Calculations with PBE in VASP were carried out for 11 crystals of two elements. The table gives the resulting densities. The mean atomic mass is obtained from the composition and does not depend on the calculations.

```
crystal   structure  mean atomic mass (u)  density (g/cm³)
Al4P         P6/mmm                 27.78             1.76
Si7N         Cmc2_1                 26.33             2.53
B3P2            R32                 18.88             3.03
BaTe          I-4m2                132.47             4.31
Ba3Au      P6_3/mmc                152.24             4.72
TiIn2        P4/mmm                 92.50             6.94
Bi2H3        P6/mmm                 84.20             6.98
ScMo3    Cu3Au type                 83.20             8.03
Hf4H3          P3m1                102.43            12.20
Tl5Ir         P-6m2                202.35            12.52
W7Si         P4/mmm                164.37            17.37
```

As a rule, the crystals whose density is higher are also those whose mean atomic mass is higher. The tendency is not without exceptions. The tendency does not hold for ScMo3 and BaTe: with 8.03 g/cm³ the density of ScMo3 is higher than the 4.31 g/cm³ of BaTe, while the mean atomic mass of ScMo3, 83.20 u, is lower than that of BaTe, 132.47 u. The lower density of BaTe compared with ScMo3, despite its heavier atoms, follows from its volume per atom of 51.0 Å³, which exceeds the 17.2 Å³ of ScMo3. Another exception is found for B3P2 and Al4P. Although B3P2 has the higher density, at 3.03 g/cm³ against 1.76 g/cm³, its mean atomic mass of 18.88 u is lower than the 27.78 u obtained for Al4P. That Al4P is less dense than B3P2 while having heavier atoms is explained by the space these atoms take up. The volume per atom is 26.2 Å³, compared with 10.3 Å³ for B3P2. The highest density in the table belongs to W7Si (17.37 g/cm³), the lowest to Al4P (1.76 g/cm³).